The table lists the density of states near the Fermi level and distance to the site's neighbours of 12 point defects in crystals that contain ruthenium, calculated with PBEsol in Quantum ESPRESSO 7.5.

```
crystal     crystal structure                                          defect  DOS within 0.4 eV of the Fermi level (states/eV per atom)  mean distance to neighbours (Å)
Sc3Ir2RuP3               Amm2                                        16.7% As                                                      0.458                            2.598
Ru                        fcc                       V-doped, cell of 27 atoms                                                      1.082                            2.654
Ta2NbRu9                 Cmmm                                        5.56% Pt                                                      1.024                            2.746
ZrTiRuN3                 P3m1                                         8.33% S                                                      0.332                            2.392
TaNbRu2                P4/mmm  25% W, −0.8% biaxial strain in the (001) plane                                                      0.844                            2.639
Ir3Ru7                   P3m1                                        4.76% Mn                                                      0.847                            2.635
AlCuRu2                Pmn2_1                                          25% Ge                                                      0.966                            2.646
BaRuO3               P6_3/mmc                      Sb-doped, cell of 40 atoms                                                      0.545                            2.008
RuSi                CsCl type                                        12.5% Pd                                                      0.358                            2.558
RuO2                   rutile                                           25% F                                                      0.512                            2.125
RuRe2B2                P4/mbm                                           25% W                                                      0.542                            2.641
Pt3Ru5                     C2                                        16.7% Au                                                      1.040                            2.748
```

No crystal here exceeds Pt3Ru5 with 16.7% Au in distance to the site's neighbours, and none falls below Sb-doped BaRuO3. As a tendency, the density of states near the Fermi level is higher in those crystals whose distance to the site's neighbours is larger. The tendency does not hold for Sc3Ir2RuP3 with 16.7% As and Sb-doped BaRuO3. Although Sc3Ir2RuP3 with 16.7% As has a larger distance to the site's neighbours (2.598 Å, compared with 2.008 Å), its density of states near the Fermi level is lower: 0.458 states/eV per atom against 0.545 states/eV per atom. A nearly equal distance to the site's neighbours, 2.639 Å for TaNbRu2 with 25% W and 2.641 Å for RuRe2B2 with 25% W, does not mean a similar density of states near the Fermi level. The values are 0.844 states/eV per atom and 0.542 states/eV per atom.